I calculated the lattice parameter b and minimum direct gap of 7 crystals of space group P2/m with PBE. The program used was Quantum ESPRESSO 7.5. The results are collected in the table.

| crystal | b (Å) | minimum direct gap (eV) |
|---|---|---|
| Mg5ZnO6 | 3.019 | 3.6 |
| Hf3SiO8 | 3.147 | 3.0 |
| Zr3SiO8 | 3.166 | 2.6 |
| KLaZrTiO6 | 4.066 | 2.5 |
| SiGe3O8 | 2.852 | 1.9 |
| Ti3SiO8 | 2.895 | 1.5 |
| Pb6SeS5 | 4.270 | 0.4 |

In this table, the minimum direct gap and the lattice parameter b are not clearly related. The crystals Ti3SiO8 1.5 eV, Zr3SiO8 2.6 eV, Hf3SiO8 3.0 eV differ in only one element. This element moves down the group, and the minimum direct gap increases each time.